Results for point defects in crystals that contain bismuth: maximum shift of a host atom and outward shift of the neighbours

Calculations with PET-MAD-S 1.6 in UPET were carried out for 9 point defects in crystals that contain bismuth, and the resulting maximum shift of a host atom and outward shift of the neighbours are collected below.

```
crystal     crystal structure                                                              defect  max. shift of a host atom (Å)  mean outward shift of neighbours (Å)
Au2Bi             cubic Laves                                 Bi-on-Au antisite, cell of 24 atoms                          0.175                                 0.081
La4BiSb3                Pm-3m                         La vacancy (next to 6 Sb), cell of 31 atoms                          0.062                                 0.062
Cu2SnBi                 P-6m2                                 Bi-on-Sn antisite, cell of 32 atoms                          0.052                                 0.051
Au2BiSbTe4                 P1                          Au vacancy (site 1 of 2), cell of 31 atoms                          0.198                                 0.035
Ag4Bi4Se7S                R3m          Se-on-Bi antisite (next to 1 S and 5 Se), cell of 32 atoms                          0.542                                 0.008
La2BiO2                I4/mmm                                        Bi vacancy, cell of 24 atoms                          0.311                                -0.042
BiSbTe3                     –  Sb-on-Te antisite (next to 3 Bi and 3 Sb), sheet, cell of 20 atoms                          0.287                                -0.108
Zr5Bi3As             P6_3/mcm                                        As vacancy, cell of 35 atoms                          0.230                                -0.129
Ga2BiAs                   R3m                Ga vacancy (next to 1 As and 3 Bi), cell of 27 atoms                          0.416                                -0.337
```

A larger outward shift of the neighbours mostly goes with a smaller maximum shift of a host atom. One departure from this is found for the Se-on-Bi antisite in Ag4Bi4Se7S compared with the As vacancy in Zr5Bi3As. The outward shift of the neighbours is larger for the Se-on-Bi antisite in Ag4Bi4Se7S (0.008 Å against -0.129 Å), but the maximum shift of a host atom is larger (0.542 Å against 0.230 Å). Of the crystals listed, the Bi-on-Au antisite in Au2Bi has the largest outward shift of the neighbours, at 0.081 Å, and the Ga vacancy in Ga2BiAs the smallest, at -0.337 Å.